This table collects calculated electron affinity, minimum direct gap and ionisation energy for 8 films with (110) faces. The calculations used PBE0@PBE and were carried out in GPAW. Before the present calculations, each structure was relaxed with r2SCAN.

| crystal | crystal structure | film | electron affinity (eV) | minimum direct gap (eV) | ionisation energy (eV) |
|---|---|---|---|---|---|
| SnC(110) | zinc blende | 8.9 Å, H-capped | 2.128 | 3.25 | 5.3 |
| MgTe(110) | rock salt | 16.7 Å | 3.764 | 1.83 | 5.6 |
| SiC(110) | zinc blende | 7.7 Å, H-capped | 2.387 | 3.80 | 6.1 |
| AlAs(110) | – | 12 Å, As at the surface | 3.772 | 2.93 | 6.1 |
| Al3As2P(110) | – | 12 Å, P at the surface | 3.820 | 2.89 | 6.2 |
| HfSnS4(110) | Imma | 10.4 Å | 4.517 | 2.71 | 7.2 |
| Li3ICl2(110) | I4/mmm | 5.5 Å | 1.058 | 6.83 | 7.9 |
| Cs3AlF6(110) | Fm-3m | 13.0 Å | 0.916 | 7.69 | 8.6 |

At 4.517 eV, the electron affinity of HfSnS4(110) is the largest in the set. The electron affinity of Cs3AlF6(110), 0.916 eV, is the smallest. There is an inverse tendency: where the minimum direct gap is larger, the electron affinity is usually smaller. One exception is Al3As2P(110) compared with MgTe(110). Its minimum direct gap of 2.89 eV exceeds the 1.83 eV of MgTe(110), while its electron affinity of 3.820 eV is larger than the 3.764 eV of MgTe(110).